## Minimum direct gap and effective electron mass across crystals of four elements

I calculated the minimum direct gap and effective electron mass for 11 crystals of four elements with PBE, using Quantum ESPRESSO 7.5, and put the results in the table below. Before these calculations, the structures had been relaxed with PBEsol, which is another method.

| crystal | minimum direct gap (eV) | electron mass (mₑ) |
|---|---|---|
| CaSnPbCl6 (P312) | 2.9 | 0.63 |
| La2YScO6 (P2_1/c) | 4.3 | 1.53 |
| Ba3HfTi2O9 (P4/mmm) | 2.0 | 0.66 |
| Si2GeSnO8 (Immm) | 2.5 | 0.31 |
| Sc2AlGaO6 (R3) | 4.9 | 0.75 |
| Sr2HfSnO6 (C2/m) | 4.3 | 0.40 |
| Zn2Cd4SeS5 (P3m1) | 0.8 | 0.12 |
| HfSi2SnO8 (Immm) | 2.6 | 0.35 |
| AlGaIn2S6 (P1) | 1.5 | 0.26 |
| Al2In2Sb3As (Pmm2) | 0.4 | 0.04 |
| ZrHfPb2O6 (P4mm) | 2.7 | 0.33 |

There is a general tendency for the minimum direct gap to be larger where the effective electron mass is larger, with some exceptions. It doesn't hold for Ba3HfTi2O9 and ZrHfPb2O6. With 0.66 mₑ against 0.33 mₑ, Ba3HfTi2O9 has the larger effective electron mass of the two, yet its minimum direct gap (2.0 eV) is smaller than that of ZrHfPb2O6 (2.7 eV).